Below are 9 single layers that contain sulfur with their band gap, ionisation energy and electron affinity, all computed at the r2SCAN level using VASP. All crystal structures used here come from an earlier relaxation with PBE.

```
crystal,band gap (eV),ionisation energy (eV),electron affinity (eV)
Ga3Se2S,2.41,6.22,3.8
Bi2S3,1.40,6.70,5.3
Al2GaSe2S,2.44,6.19,3.8
MgSbS3,1.78,6.63,4.8
Al3Se2S,2.33,6.20,3.9
Sb2S3,1.40,5.65,4.3
As4Se5S,2.11,5.81,3.7
In3Se2S,1.88,6.33,4.5
TiSeS,0.61,6.37,5.8
```

On the whole, entries whose electron affinity is larger also show a higher ionisation energy. Sb2S3 runs against this trend: its electron affinity is larger than that of Ga3Se2S (4.3 eV against 3.8 eV), yet its ionisation energy, at 5.65 eV, is lower than the 6.22 eV of Ga3Se2S.